Crystals of three elements: calculated Debye temperature and elastic constant C13

What follows is a table of 13 crystals of three elements with their Debye temperature and elastic constant C13, each value calculated with Stillinger-Weber in LAMMPS.

```
crystal   structure  elastic Debye temperature (K)  C13 (GPa)
HgCdTe2        P3m1                         161.46         29
Cd6Se5S          R3                         265.78         30
Cd5Se4S         R3m                         267.66         30
Cd4Se3S        P3m1                         271.15         30
Cd4SeS3        P3m1                         309.01         30
ZnCd7Se8       P3m1                         255.77         31
ZnHg2Te3       P3m1                         155.94         32
Cd2TeS        I-42d                         238.46         34
ZnCdSe2         R3m                         263.68         35
ZnCdSe2        P3m1                         263.88         35
ZnHg4Se5        R3m                         178.03         37
Zn3HgSe4       P3m1                         233.76         40
Zn2CdS3       I-4m2                         312.78         55
```

The elastic constant C13 ranges from 29 GPa for HgCdTe2 up to 55 GPa for Zn2CdS3. As far as this table goes, the Debye temperature shows no clear dependence on the elastic constant C13. Among the crystals that contain zinc, of which there are 7, the mean elastic constant C13 comes to 38 GPa. The other crystals have a mean of 30 GPa.